### Computed defect formation energy and maximum shift of a host atom for point defects in crystals that contain indium

The table holds 9 point defects in crystals that contain indium with their defect formation energy and maximum shift of a host atom, all calculated with PET-OMat-S using UPET.

| crystal | crystal structure | defect | defect formation energy (eV) | max. shift of a host atom (Å) |
|---|---|---|---|---|
| Sc3In2N5 | R-3m | N vacancy (next to 6 Sc), cell of 29 atoms | 3.7 | 0.10 |
| AlGa2In2N5 | R3m | In vacancy (site 2 of 2), cell of 39 atoms | 2.7 | 0.13 |
| InAs | zinc blende | As interstitial, cell of 33 atoms | 2.3 | 1.34 |
| GaInAsP | Pmm2 | Ga-on-As antisite (next to 4 Ga), cell of 24 atoms | 1.9 | 0.04 |
| In2SbP | R3m | P interstitial, cell of 29 atoms | 1.5 | 1.77 |
| Al2In5P5N2 | Imm2 | In-on-Al antisite (next to 4 P), cell of 28 atoms | 1.0 | 0.15 |
| NaInSe2 | R-3m | H interstitial, cell of 29 atoms | 0.8 | 0.38 |
| InPdSn | P3m1 | Sn-on-In antisite, cell of 27 atoms | 0.0 | 0.06 |
| InAlN2 | P3m1 | Al-on-In antisite, cell of 36 atoms | -3.2 | 0.23 |

Of all rows, the P interstitial in In2SbP shows the largest maximum shift of a host atom, at 1.77 Å. The smallest maximum shift of a host atom belongs to the Ga-on-As antisite in GaInAsP, at 0.04 Å. The defect formation energy does not follow the maximum shift of a host atom in any obvious way here. Averaged over the 4 crystals that contain nitrogen, the maximum shift of a host atom is 0.15 Å. For the rest it is 0.72 Å.